Crystals of space group Pmm2: formation energy, volume per atom and density

This table holds calculated formation energy, volume per atom and density for 11 crystals of space group Pmm2. The method is r2SCAN, and the program is VASP 6.6.1. The mean atomic mass is not a calculated result. It follows from the formula.

```
crystal        mean atomic mass (u)  formation energy (eV/atom)  volume per atom (Å³)  density (g/cm³)
Ag3Au3Sn2                    143.99                     -0.0025                  19.1            12.49
Ag5AuSn2                     121.72                     -0.0027                  18.9            10.72
Ta3NbSe10                    101.82                     -0.4858                  26.2             6.45
Nb2WMoAs4                     95.66                     -0.4417                  16.9             9.42
ZrHf2TaSi4                    92.69                     -0.4220                  17.3             8.92
Ga2In2SbAs3                   89.45                     -0.3360                  27.1             5.48
Ti2TaNbCu2Ru2                 87.35                     -0.2724                  14.9             9.72
TaNbN2                        75.47                     -1.3687                  10.8            11.56
Mo2AsC                        69.71                     -0.0116                  13.3             8.71
TiRuMo2CN                     61.14                     -0.3858                  11.9             8.54
ZrHfGe2O6                     51.10                     -2.4775                  13.8             6.15
```

The volume per atom ranges from 10.8 Å³ for TaNbN2 up to 27.1 Å³ for Ga2In2SbAs3. Crystals with a higher mean atomic mass mostly have a larger volume per atom too. Compare Ag5AuSn2 and Ga2In2SbAs3. The mean atomic mass of Ag5AuSn2 is higher, 121.72 u against 89.45 u, but its volume per atom is smaller: 18.9 Å³ against 27.1 Å³.